Calculated bulk modulus and Young's modulus of crystals of space group Cm that contain sulfur

Listed below are 9 crystals of space group Cm that contain sulfur with their bulk modulus and Young's modulus. All values were computed with PET-OMAD-S using UPET.

| crystal | bulk modulus (GPa) | Young's modulus (GPa) |
|---|---|---|
| Zn5HgSe2S4 | 68 | 74.38 |
| Cu2HgSiTeSeS2 | 65 | 61.86 |
| MgZn3Hg2S6 | 65 | 58.15 |
| Cu2HgGeTeSeS2 | 63 | 57.94 |
| Cu2HgSnTeSeS2 | 61 | 51.53 |
| TiSn3TeSe3S4 | 37 | 51.18 |
| Zn3Cd3Te5S | 46 | 47.44 |
| Mg2Cd2SeS3 | 55 | 41.98 |
| Hg6TeSe2S3 | 50 | 35.41 |

Zn5HgSe2S4 shows the highest bulk modulus of the set, 68 GPa, and TiSn3TeSe3S4 the lowest, 37 GPa. Where the Young's modulus is higher, the bulk modulus is mostly higher too. Compare TiSn3TeSe3S4 and Mg2Cd2SeS3. The Young's modulus is higher for TiSn3TeSe3S4 (51.18 GPa) than for Mg2Cd2SeS3 (41.98 GPa), while the bulk modulus is lower for TiSn3TeSe3S4 (37 GPa) than for Mg2Cd2SeS3 (55 GPa).